### Table of Young's modulus and Debye temperature for crystals that contain zinc

I calculated the Young's modulus and Debye temperature of 12 crystals that contain zinc with MACE-MPA-0, using MACE, and the values are collected in the table below.

| crystal | structure | Young's modulus (GPa) | elastic Debye temperature (K) |
|---|---|---|---|
| ZnAl3GaCdO8 | R3m | 188 | 567.39 |
| Zn4Ga2O7 | P6_3/mmc | 124 | 421.40 |
| MgZn4O5 | P6_3mc | 112 | 420.80 |
| MgZn5O6 | R3 | 111 | 413.43 |
| Na2ZnSiO4 | C222_1 | 69 | 402.00 |
| Zn2GeO4 | I-42d | 104 | 398.13 |
| Mg2Zn3CdO6 | C2 | 99 | 392.00 |
| ZnAlSeN | R3m | 104 | 377.12 |
| ZnGe3O4 | Cmmm | 77 | 317.58 |
| ZnSiSbP | I2_12_12_1 | 67 | 281.51 |
| MgZn3Te2Se2 | Pm | 52 | 224.53 |
| ZnCd2HgS4 | Pm | 45 | 206.01 |

I get the highest Debye temperature for ZnAl3GaCdO8 (567.39 K) and the lowest Debye temperature for ZnCd2HgS4 (206.01 K). As far as I can see, Young's modulus and Debye temperature tend to rise together here. ZnAlSeN and Na2ZnSiO4 don't fit the trend. Although ZnAlSeN has the higher Young's modulus (104 GPa versus 69 GPa), its Debye temperature is lower: 377.12 K against 402.00 K. I averaged the Debye temperature separately: 416.59 K for the 8 crystals that contain oxygen, and 272.29 K for the rest.